Point defects in crystals that contain chlorine compared by maximum shift of a host atom and outward shift of the neighbours

The table below gives the calculated maximum shift of a host atom and outward shift of the neighbours of 7 point defects in crystals that contain chlorine, obtained with WC in SIESTA 5.4.2.

```
crystal     crystal structure                                                                 defect  max. shift of a host atom (Å)  mean outward shift of neighbours (Å)
ZnGeCl6                     –                                    Zn vacancy, sheet, cell of 31 atoms                           0.04                                  0.00
K2BrCl                 P4/mmm                    K vacancy (next to 2 Br and 4 Cl), cell of 31 atoms                           0.19                                  0.13
Ba3CaCl4F4               I4mm                             Ba vacancy (site 1 of 2), cell of 23 atoms                           2.14                                  0.29
LiCl                     Immm  Cl vacancy, +1.5% biaxial strain in the (110) plane, cell of 53 atoms                           0.05                                 -0.04
Rb2PbCl6                Fm-3m                                           Rb vacancy, cell of 35 atoms                           0.09                                  0.09
Sr2SbCl                  P3m1                             Sr vacancy (6-fold site), cell of 35 atoms                           1.23                                  0.57
CdCl2                       –                                    Cd vacancy, sheet, cell of 35 atoms                           0.06                                  0.06
```

The outward shift of the neighbours ranges from -0.04 Å for the Cl vacancy in LiCl to 0.57 Å for the Sr vacancy in Sr2SbCl. In most cases a crystal with a larger maximum shift of a host atom also has a larger outward shift of the neighbours. Not every pair fits. The Ba vacancy in Ba3CaCl4F4 has a maximum shift of a host atom of 2.14 Å and the Sr vacancy in Sr2SbCl one of 1.23 Å, yet the outward shift of the neighbours of the Ba vacancy in Ba3CaCl4F4 (0.29 Å) is smaller than that of the Sr vacancy in Sr2SbCl (0.57 Å).